**Calculated maximum gap near the Fermi level, change in volume per atom and distance to the site's neighbours of point defects in crystals that contain hydrogen**

We report the maximum gap near the Fermi level, change in volume per atom and distance to the site's neighbours of 9 point defects in crystals that contain hydrogen. Every value results from a calculation with r2SCAN in the unnamed code.

```
crystal      crystal structure                      defect  max. gap near the Fermi level (eV)  change in volume (%)  mean distance to neighbours (Å)
SrHBr                   P4/nmm  Cl-doped, cell of 48 atoms                                 4.3                 -0.61                             3.21
Ca2AsH                  P4/mmm   P-doped, cell of 32 atoms                                 0.2                 -0.71                             3.03
NaHO                    P2_1/m                    6.25% Ba                                 3.1                 13.80                             2.80
Na2H6SeSO10                 P1  Hg-doped, cell of 40 atoms                                 2.3                  4.72                             2.67
Li4HN                   I4_1/a   C-doped, cell of 60 atoms                                 1.0                  1.37                             2.14
CsPH2O4                   P2_1                      25% Sn                                 3.9                  8.10                             1.95
KPH2O4                    Fdd2  Si-doped, cell of 32 atoms                                 5.3                  2.67                             1.63
KHF2                    I4/mcm   S-doped, cell of 32 atoms                                 3.9                  5.88                             1.59
CdHClO                  P6_3mc   P-doped, cell of 32 atoms                                 1.9                  6.25                             1.40
```

The largest maximum gap near the Fermi level belongs to Si-doped KPH2O4 (5.3 eV) and the smallest maximum gap near the Fermi level to P-doped Ca2AsH (0.2 eV). No systematic connection between maximum gap near the Fermi level and change in volume per atom appears in these data.